Results of a calculation of minimum optical phonon frequency, effective electron mass and mean nearest-neighbour distance for crystals of three elements

The following table gives calculated values of minimum optical phonon frequency, effective electron mass and mean nearest-neighbour distance for 8 crystals of three elements. The calculations were carried out in the unnamed code at the r2SCAN level.

```
crystal    structure  min. optical phonon at Γ (cm⁻¹)  electron mass (mₑ)  mean nearest-neighbour distance (Å)
LiInO2      P6_3/mmc                             -120                 0.3                               1.8760
YGaO3           R-3c                             -101                 0.5                               2.0137
ZrTi3O8           Pm                               27                 1.7                               1.8570
Ga3In2P5         R3m                               45                 0.2                               2.4059
Al2Ga3As5        R3m                               46                 0.1                               2.4544
Al6As5P         P3m1                               48                 0.4                               2.4341
Y3In2N5         R-3m                               71                 0.5                               2.3916
LiYS2          I-42d                               86                 0.8                               2.5282
```

A general tendency emerges from the data, in that a higher minimum optical phonon frequency is usually found in crystals with a larger mean nearest-neighbour distance. An exception to the trend appears when Al2Ga3As5 is compared with Y3In2N5. The mean nearest-neighbour distance of Al2Ga3As5, 2.4544 Å, is larger than that of Y3In2N5, 2.3916 Å, and still its minimum optical phonon frequency is lower, 46 cm⁻¹ against 71 cm⁻¹.

For the phonon frequencies tabulated below, a negative sign marks an imaginary frequency. Such a frequency signals that the structure, in the form used for the calculation, is not stable.